Table of band gaps for crystals that contain oxygen

I calculated the band gaps of 17 crystals that contain oxygen with HSEsol, using VASP, and collected the results in the table below. All structures come from an earlier relaxation with r2SCAN, and I used them as they were. The column with the mean atomic mass comes from the formulas, not from the calculations.

| crystal | structure | band gap (eV) | mean atomic mass (u) |
|---|---|---|---|
| TaAlPb2O6 | Pmm2 | 2.505 | 71.83 |
| Ba2LaTaO6 | R-3 | 5.052 | 69.05 |
| KScHf2O6 | Amm2 | 5.094 | 53.70 |
| KZr2BiO6 | I-42m | 3.432 | 52.65 |
| LaYTaNbO8 | P2 | 5.000 | 52.47 |
| ZrHfGeO6 | P3m1 | 3.637 | 48.70 |
| ZrHfSiO6 | P3m1 | 3.803 | 43.75 |
| Sc2HfGeO7 | Cm | 6.152 | 41.18 |
| TiRuO3 | R3c | 1.343 | 39.39 |
| SiGeSn2O8 | C2/m | 3.295 | 38.84 |
| Ga2O3 | P6_3/mmc | 3.849 | 37.49 |
| Ti3N2O3 | Cm | 2.726 | 27.45 |
| MgV2O6 | C2/m | 4.103 | 24.69 |
| Mg3SiO | Pm-3m | 0.000 | 23.40 |
| Al2Si2O7 | Fd-3m | 5.400 | 20.19 |
| SiO2 | P3_221 | 7.691 | 20.03 |
| Li2TiO3 | C2/c | 3.986 | 18.29 |

Across this table, the band gap shows no clear dependence on the mean atomic mass. I find the largest band gap for SiO2 (7.691 eV) and the smallest band gap for Mg3SiO (0.000 eV).

Some of the crystals in this data set exist only on paper, and calculations like these do not show which of them can be made.